### Density, mean nearest-neighbour distance and elastic constant C12 of crystals that contain bromine

Take 9 crystals that contain bromine. Their density, mean nearest-neighbour distance and elastic constant C12 were worked out with PET-OMat-S in UPET, and that is what the table shows. The mean atomic mass column is different from the others, since it comes straight from the formula rather than from any calculation.

```
crystal              density (g/cm³)  mean nearest-neighbour distance (Å)  C12 (GPa)  mean atomic mass (u)
KYBr2Cl2 (R3m)                 3.151                                2.884         35                    60
Ba4GeBr4 (P-43m)               3.570                                3.260         21                   105
Ba2PBr (R-3m)                  4.165                                3.293         15                    96
AlCuBrN (R3m)                  4.452                                2.060         51                    46
Cs2ZnPbBr6 (P4/mmm)            4.476                                2.965          8                   102
NaHgBr2 (R-3m)                 5.299                                3.073         14                    96
Cu2Br3 (R-3c)                  5.525                                2.600         75                    73
Co2BrN (P3m1)                  6.186                                1.981         75                    53
Au4BrN (P-43m)                10.439                                2.093         59                   147
```

If you split the table, the 3 crystals that contain nitrogen come to a mean elastic constant C12 of 62 GPa, and the rest to 28 GPa. On the whole, the larger the mean nearest-neighbour distance, the lower the elastic constant C12, as a rule rather than without fail. Compare Ba4GeBr4 with Cs2ZnPbBr6. The mean nearest-neighbour distance is larger for Ba4GeBr4 (3.260 Å against 2.965 Å), but the elastic constant C12 of Ba4GeBr4 is higher (21 GPa against 8 GPa). Comparing Cu2Br3 with AlCuBrN gives another case that breaks the pattern, since Cu2Br3 has the larger mean nearest-neighbour distance, 2.600 Å compared with 2.060 Å, and yet its elastic constant C12 of 75 GPa is higher than the 51 GPa of AlCuBrN.